This table lists the band gap, mean nearest-neighbour distance and density of 10 crystals that contain selenium, which I calculated with PBE+D4 in VASP 6.6.1.

| crystal | structure | band gap (eV) | mean nearest-neighbour distance (Å) | density (g/cm³) |
|---|---|---|---|---|
| GaSe | NiAs type | 0.00 | 2.738 | 6.04 |
| GaSe | rock salt | 0.00 | 2.719 | 6.14 |
| InSe | P-6m2 | 0.27 | 2.661 | 5.51 |
| ZnSe | NiAs type | 0.00 | 2.658 | 6.38 |
| CdSe | wurtzite | 0.62 | 2.650 | 5.54 |
| AlGaIn2Se6 | P-6m2 | 0.00 | 2.570 | 5.43 |
| ZnSe | P4/nmm | 1.56 | 2.520 | 5.53 |
| ZnSe | zinc blende | 1.30 | 2.452 | 5.28 |
| Hg3SeS2 | C2 | 0.89 | 2.438 | 8.39 |
| Al2SeS | P-3m1 | 1.21 | 2.381 | 2.99 |

Of the crystals in the table, 3 contain gallium. Their mean band gap is 0.00 eV, while the others average 0.84 eV. As a rule, the band gap is smaller where the mean nearest-neighbour distance is larger, though not in every case. Against this tendency, the band gap of InSe (0.27 eV) is larger than that of AlGaIn2Se6 (0.00 eV), although InSe has a larger mean nearest-neighbour distance (2.661 Å against 2.570 Å). ZnSe (P4/nmm) and Hg3SeS2 also go against the tendency. ZnSe (P4/nmm) has the larger mean nearest-neighbour distance (2.520 Å against 2.438 Å), yet its band gap of 1.56 eV is larger than that of Hg3SeS2, which is 0.89 eV.